# Effective electron mass, effective hole mass and mean nearest-neighbour distance in crystals that contain aluminium

Using GPAW and the PBEsol+D3(BJ) method, we computed the effective electron mass, effective hole mass and mean nearest-neighbour distance for 10 crystals that contain aluminium, and the table gathers them in one place. The mean atomic mass in the table is not a result of the calculations. It follows directly from the chemical formula.

```
crystal        structure  electron mass (mₑ)  mean atomic mass (u)  hole mass (mₑ)  mean nearest-neighbour distance (Å)
AlInCu2O4           P2/m               0.564                 41.61            1.10                                 1.88
Al5GaAs3P3          P3m1               0.326                 43.53            0.30                                 2.38
Al2GaAsP2           P3m1               0.322                 43.43            0.27                                 2.37
Al2Te3                R3               0.274                 87.35            0.39                                 2.56
LiAlC       half-Heusler               0.263                 15.31            0.43                                 2.11
AlP          zinc blende               0.315                 28.98            0.35                                 2.35
Al4SbAsP2           Amm2               0.271                 45.82            0.26                                 2.41
GaAlSb2             P3m1               0.079                 85.06            0.12                                 2.62
AlGa2P3             P3m1               0.348                 43.23            0.25                                 2.35
KAlSi       half-Heusler               0.055                 31.39            0.15                                 2.84
```

Of all the crystals in the table, AlInCu2O4 has the largest effective electron mass, at 0.564 mₑ, and KAlSi has the smallest, at 0.055 mₑ. The mean nearest-neighbour distance and the effective electron mass are broadly linked in an inverse way, in that crystals with a larger mean nearest-neighbour distance mostly show a smaller effective electron mass. The tendency does not hold everywhere. Compared with LiAlC, Al5GaAs3P3 has a larger mean nearest-neighbour distance (2.38 Å against 2.11 Å) but a larger effective electron mass (0.326 mₑ against 0.263 mₑ).

One limitation applies throughout: calculations like these do not establish that each crystal can be made, and some are purely hypothetical.